## Formation energy, Young's modulus and bulk modulus across a set of crystals that contain phosphorus

The following table summarises calculated formation energy, Young's modulus and bulk modulus for 13 crystals that contain phosphorus, obtained with PET-OMat-S in UPET 0.3.1.

| crystal | formation energy (eV/atom) | Young's modulus (GPa) | bulk modulus (GPa) |
|---|---|---|---|
| Rb2K2PCl (R-3m) | −0.75 | 12.41 | 9.37 |
| MgAs3P (Pc) | −0.22 | 68.19 | 45.17 |
| MgAs2P2 (P2_1/c) | −0.24 | 64.06 | 48.05 |
| AlTlAsP (Pmm2) | −0.16 | 75.41 | 56.98 |
| Al5GaSb3As2P (Pm) | −0.28 | 83.23 | 57.34 |
| Al3In3SbAs2P3 (Pm) | −0.32 | 78.40 | 57.85 |
| AlGa3SbAsP2 (Amm2) | −0.34 | 96.45 | 62.53 |
| AlGaInP3 (Pmm2) | −0.41 | 102.97 | 71.90 |
| Ga5AsP3N (Imm2) | −0.29 | 128.01 | 81.96 |
| AlBP2 (P3m1) | −0.22 | 179.93 | 101.22 |
| Ni2AsP (C2/m) | −0.36 | 134.10 | 145.18 |
| Co2AsP (P-6m2) | −0.37 | 174.52 | 179.17 |
| Ru2P (antifluorite) | −0.32 | 153.72 | 232.38 |

Among all entries, the highest Young's modulus is found for AlBP2 and the lowest Young's modulus for Rb2K2PCl, with values of 179.93 GPa and 12.41 GPa respectively. The Young's modulus and the bulk modulus broadly rise together. Where the Young's modulus is higher, the bulk modulus is usually higher too. The trend does not hold for every pair. For AlBP2 the Young's modulus is 179.93 GPa, higher than the 153.72 GPa of Ru2P, but the bulk modulus of AlBP2 is 101.22 GPa, which is lower than the 232.38 GPa found for Ru2P.

Some of these crystals exist only on paper, and calculations of this kind do not reveal whether they can be made.